Table of outward shift of the neighbours and defect formation energy for hafnium vacancies

The 12 hafnium vacancies in the table are listed with their outward shift of the neighbours and defect formation energy. These were obtained from calculations with PBEsol in Quantum ESPRESSO.

| crystal | crystal structure | defect | mean outward shift of neighbours (Å) | defect formation energy (eV) |
|---|---|---|---|---|
| HfZn2 | cubic Laves | Hf vacancy, cell of 23 atoms | −0.022 | 1.0 |
| HfTiVN3 | P3m1 | Hf vacancy, cell of 23 atoms | 0.031 | 2.3 |
| ZrHf9 | P-6m2 | Hf vacancy (site 5 of 5), cell of 39 atoms | −0.034 | 2.3 |
| HfTi3N4 | R-3m | Hf vacancy, cell of 31 atoms | 0.051 | 2.8 |
| Hf2TiN3 | P-3m1 | Hf vacancy, cell of 23 atoms | 0.073 | 2.8 |
| ZrHfN2 | P4/mmm | Hf vacancy, cell of 31 atoms | 0.072 | 2.9 |
| Hf4N3 | R3m | Hf vacancy (site 1 of 4), cell of 27 atoms | 0.092 | 3.5 |
| ZrHfTi2N4 | Pmmm | Hf vacancy, cell of 31 atoms | 0.019 | 4.1 |
| HfMo2 | cubic Laves | Hf vacancy, cell of 23 atoms | −0.008 | 5.3 |
| HfB2 | P6/mmm | Hf vacancy, +1.6% biaxial strain in the (0001) plane, cell of 23 atoms | −0.005 | 5.9 |
| Hf2TiS6 | – | Hf vacancy, sheet, cell of 35 atoms | −0.031 | 9.0 |
| Hf3TiO8 | P-43m | Hf vacancy, cell of 23 atoms | 0.229 | 17.0 |

No clear connection between the outward shift of the neighbours and the defect formation energy can be seen here. In the table, the Hf vacancy in Hf3TiO8 has the largest outward shift of the neighbours, at 0.229 Å, and the Hf vacancy in ZrHf9 has the smallest outward shift of the neighbours, at −0.034 Å.